## Results: minimum optical phonon frequency and refractive index of crystals that contain calcium

This section reports the minimum optical phonon frequency and refractive index of 10 crystals that contain calcium. The values were calculated with VASP 6.6.1, using PBE.

\begin{tabular}{lrrr}
\hline
crystal & structure & min. optical phonon at Γ (cm⁻¹) & long-wavelength refractive index \\
\hline
RbKCa2F6 & Fm-3m & -76 & 1.440 \\
CaLiInF6 & P-31c & 78 & 1.480 \\
CaZnF4 & P4/mmm & -53 & 1.591 \\
CaCO3 & Ama2 & 94 & 1.650 \\
CaCl2 & Pnnm & 23 & 1.656 \\
CaBe3O4 & P-62c & -140 & 1.775 \\
CaCrO4 & I4\_1/amd & 76 & 1.885 \\
Ca2ZrSnO6 & P4/mmm & -150 & 2.096 \\
BaCaZr2O6 & Cmmm & -123 & 2.186 \\
CaMg2N2 & P-3m1 & 177 & 2.410 \\
\hline
\end{tabular}

The lowest minimum optical phonon frequency was calculated for Ca2ZrSnO6, -150 cm⁻¹, whereas CaMg2N2 reaches the highest minimum optical phonon frequency in the set, 177 cm⁻¹. Within this set, the refractive index cannot be inferred from the minimum optical phonon frequency in any clear way.

In the table of phonon frequencies, negative values denote imaginary frequencies. Their presence indicates that the structure is not stable in this form.